**Density of states near the Fermi level and mean nearest-neighbour distance of films with (110) faces that contain tungsten: calculated values**

We calculated the density of states near the Fermi level and mean nearest-neighbour distance of 14 films with (110) faces that contain tungsten with PBEsol, running VASP, and the values are set out in the table below.

```
crystal         crystal structure                     film  DOS within 0.2 eV of the Fermi level (states/eV per atom)  mean nearest-neighbour distance (Å)
WSnTe4(110)                  Imma                    5.6 Å                                                      0.479                                 2.67
TiWSi4(110)                  F222                    8.1 Å                                                      0.496                                 2.48
Ta2W3Si10(110)                  –  11 Å, Ta at the surface                                                      0.526                                 2.58
CuPt2W(110)                P4/mmm                    5.9 Å                                                      0.592                                 2.65
WAs(110)                   I4_1md                    5.9 Å                                                      0.634                                 2.51
WMoSi4(110)                P4/mmm                    4.5 Å                                                      0.698                                 2.52
W3Mo2(110)                   C2/m                   12.6 Å                                                      0.712                                 2.63
TaVWSi6(110)                 I4mm                    9.0 Å                                                      0.726                                 2.54
TaWMo(110)                      –   9 Å, Ta at the surface                                                      0.752                                 2.68
WMo6(110)                    C2/m                   12.9 Å                                                      0.777                                 2.62
InW(110)                        –   9 Å, In at the surface                                                      0.819                                 2.71
WSiGe(110)                   I4mm                    4.6 Å                                                      0.904                                 2.53
ReWMo(110)                      –   9 Å, Re at the surface                                                      0.946                                 2.62
W(110)                        bcc                    4.5 Å                                                      0.986                                 2.59
```

In this table, knowing the density of states near the Fermi level of a crystal said little about its mean nearest-neighbour distance. The mean nearest-neighbour distance ranged from 2.48 Å for TiWSi4(110) to 2.71 Å for InW(110).